Below are 9 crystals of space group P4/mmm that contain silicon. Their mean nearest-neighbour distance, density and density of states near the Fermi level come from calculations with LDA, run in VASP 6.6.1. One column needs no calculation at all. The mean atomic mass comes straight from the chemical formula.

| crystal | mean nearest-neighbour distance (Å) | density (g/cm³) | mean atomic mass (u) | DOS within 0.2 eV of the Fermi level (states/eV per atom) |
|---|---|---|---|---|
| ZrVSi2 | 2.53 | 5.016 | 50 | 0.743 |
| CoNiSi4 | 2.29 | 5.112 | 38 | 0.181 |
| TiIrSi2 | 2.62 | 9.236 | 74 | 0.532 |
| Co2SiGe | 2.42 | 8.313 | 55 | 0.961 |
| Fe2Ni2Pd5Si | 2.55 | 10.343 | 79 | 1.109 |
| Fe2Pd4SiGe | 2.62 | 10.113 | 80 | 1.048 |
| CoPtSi4 | 2.33 | 7.284 | 61 | 0.203 |
| CoRuSi4 | 2.31 | 5.630 | 45 | 0.410 |
| GaNi6Si | 2.42 | 9.002 | 56 | 0.928 |

The density of states near the Fermi level is highest for Fe2Ni2Pd5Si (1.109 states/eV per atom) and lowest for CoNiSi4 (0.181 states/eV per atom). For most crystals here, the density of states near the Fermi level and the density change in the same direction. A higher density of states near the Fermi level usually comes with a higher density.

ZrVSi2 and CoPtSi4 go against this tendency. ZrVSi2 has the higher density of states near the Fermi level of the two (0.743 states/eV per atom and 0.203 states/eV per atom), but its density of 5.016 g/cm³ is lower than that of CoPtSi4, which is 7.284 g/cm³. Of the crystals in the table, 4 contain cobalt. These have a mean density of states near the Fermi level of 0.439 states/eV per atom. The other crystals have a mean of 0.872 states/eV per atom.